Elastic constant C13 and longitudinal speed of sound of crystals of space group P4/mmm that contain ruthenium

Below are 19 crystals of space group P4/mmm that contain ruthenium with their elastic constant C13 and longitudinal speed of sound. All values were calculated in UPET at the PET-OMat-S level.

| crystal | C13 (GPa) | longitudinal speed of sound (km/s) |
|---|---|---|
| CoRuSi2 | 147.3 | 6.7 |
| Al2NiRu | 114.4 | 6.6 |
| Al2CuRu | 103.4 | 6.3 |
| Nb2Ru9Mo | 211.3 | 6.1 |
| Ti2NbRu3 | 158.8 | 6.1 |
| TaAl2Ru3 | 119.0 | 5.9 |
| MnAlRu6 | 187.3 | 5.8 |
| TaRu3Si2 | 174.6 | 5.8 |
| TiCuRu2 | 177.8 | 5.8 |
| HfNbRu4Si4 | 161.2 | 5.7 |
| Ti2RhRu | 158.3 | 5.7 |
| TiRu2W | 192.2 | 5.7 |
| PdRu | 164.4 | 5.6 |
| PdRuSi2 | 157.4 | 5.4 |
| NiAgRu2 | 171.7 | 5.2 |
| Ti2TaRu4Mo | 204.6 | 5.2 |
| MnRu3 | 59.0 | 5.2 |
| Ta2NbRu3 | 188.3 | 5.0 |
| Co4NiRuGe4 | 123.0 | 4.7 |

Plotted against the elastic constant C13, the longitudinal speed of sound would show no clear pattern for these entries. Range of elastic constant C13: from 59.0 GPa for MnRu3 up to 211.3 GPa for Nb2Ru9Mo.